### Data on crystals of space group P4mm: density of states near the Fermi level, mean nearest-neighbour distance and density

This table gives density of states near the Fermi level, mean nearest-neighbour distance and density for 9 crystals of space group P4mm. They were computed in GPAW at the PBE level.

```
crystal     DOS within 0.2 eV of the Fermi level (states/eV per atom)  mean nearest-neighbour distance (Å)  density (g/cm³)
Sn3Sb5                                                           0.28                               2.9160              6.6
NaSr2CBr                                                         0.31                               2.7367              3.1
MgNbOs2C4                                                        0.31                               1.7599              9.5
Cu4SbAs                                                          0.34                               2.5550              8.0
BaSrAl7Ge                                                        0.35                               2.8263              3.5
SrPd2AsP                                                         0.35                               2.6531              6.9
AlNiCuW                                                          0.53                               2.5433             10.5
Co2Cu4PdPt                                                       0.73                               2.5598             11.0
TiTaAlRu                                                         1.14                               2.7173              9.2
```

Of all entries, Sn3Sb5 has the largest mean nearest-neighbour distance (2.9160 Å) and MgNbOs2C4 the smallest (1.7599 Å). Crystals with a larger mean nearest-neighbour distance mostly have a lower density. Sn3Sb5 and NaSr2CBr go against this tendency. The mean nearest-neighbour distance of Sn3Sb5 is larger (2.9160 Å against 2.7367 Å), yet its density is higher: 6.6 g/cm³ against 3.1 g/cm³. At nearly equal mean nearest-neighbour distance, 2.7367 Å for NaSr2CBr and 2.7173 Å for TiTaAlRu, the two crystals differ clearly in density, with 3.1 g/cm³ and 9.2 g/cm³.